For 9 crystals that contain silver, the density of states near the Fermi level and Fermi velocity were calculated with LDA using Quantum ESPRESSO. The results are collected in the following table. Structural relaxation was carried out separately, with PBEsol, before the present calculations.

| crystal | DOS within 0.2 eV of the Fermi level (states/eV per atom) | mean Fermi velocity (×10⁵ m/s) |
|---|---|---|
| AgAu (R-3m) | 0.3 | 13.407 |
| InCuAgPd (F-43m) | 0.3 | 11.108 |
| CuAgAuSn (F-43m) | 0.2 | 10.837 |
| CuAgPdSn (F-43m) | 0.3 | 10.188 |
| NiCuAgSn (F-43m) | 0.4 | 8.399 |
| CuAgPdGe (F-43m) | 0.4 | 7.719 |
| AgMo (R-3m) | 0.8 | 5.922 |
| AgMo (Cmmm) | 0.7 | 5.646 |
| NbAgP2 (R-3m) | 0.4 | 3.516 |

- The Fermi velocity and the density of states near the Fermi level tend to move in opposite directions: where the Fermi velocity is higher, the density of states near the Fermi level is mostly lower.
- Comparing AgAu with CuAgAuSn gives a counterexample. The Fermi velocity is higher for AgAu (13.407 ×10⁵ m/s against 10.837 ×10⁵ m/s), while the density of states near the Fermi level is higher (0.3 states/eV per atom against 0.2 states/eV per atom).
- The Fermi velocity ranges from 3.516 ×10⁵ m/s for NbAgP2 to 13.407 ×10⁵ m/s for AgAu.